The table lists the shear modulus, bulk modulus, mean nearest-neighbour distance and Debye temperature of 9 crystals of space group Cmmm. All values were calculated with MACE-MPA-0 in MACE.

```json
[
  {"crystal": "SnPb3Se4", "shear modulus (GPa)": 21.26, "bulk modulus (GPa)": 44.4, "mean nearest-neighbour distance (Å)": 3.0770, "elastic Debye temperature (K)": 182},
  {"crystal": "Mg5ZnSe6", "shear modulus (GPa)": 40.82, "bulk modulus (GPa)": 63.1, "mean nearest-neighbour distance (Å)": 2.7329, "elastic Debye temperature (K)": 365},
  {"crystal": "Sc2AlGa", "shear modulus (GPa)": 44.65, "bulk modulus (GPa)": 75.6, "mean nearest-neighbour distance (Å)": 2.9625, "elastic Debye temperature (K)": 411},
  {"crystal": "LiTa2AgS6", "shear modulus (GPa)": 18.82, "bulk modulus (GPa)": 78.8, "mean nearest-neighbour distance (Å)": 2.5093, "elastic Debye temperature (K)": 230},
  {"crystal": "NbMnO4", "shear modulus (GPa)": 66.15, "bulk modulus (GPa)": 157.2, "mean nearest-neighbour distance (Å)": 1.9884, "elastic Debye temperature (K)": 535},
  {"crystal": "TiNbPd14", "shear modulus (GPa)": 68.03, "bulk modulus (GPa)": 172.7, "mean nearest-neighbour distance (Å)": 2.7582, "elastic Debye temperature (K)": 334},
  {"crystal": "Ru3O8", "shear modulus (GPa)": 98.75, "bulk modulus (GPa)": 230.0, "mean nearest-neighbour distance (Å)": 1.9031, "elastic Debye temperature (K)": 614},
  {"crystal": "HfSiO4", "shear modulus (GPa)": 129.78, "bulk modulus (GPa)": 230.3, "mean nearest-neighbour distance (Å)": 1.8483, "elastic Debye temperature (K)": 642},
  {"crystal": "Ir2RuWO8", "shear modulus (GPa)": 75.14, "bulk modulus (GPa)": 243.5, "mean nearest-neighbour distance (Å)": 1.9983, "elastic Debye temperature (K)": 414}
]
```

When the crystals are compared, a higher Debye temperature is usually matched by a smaller mean nearest-neighbour distance. Against this tendency, the mean nearest-neighbour distance of Sc2AlGa (2.9625 Å) is larger than that of LiTa2AgS6 (2.5093 Å), although Sc2AlGa has a higher Debye temperature (411 K against 230 K). Of these crystals, 4 contain oxygen. Their mean Debye temperature is 551 K. For the others, it is 304 K.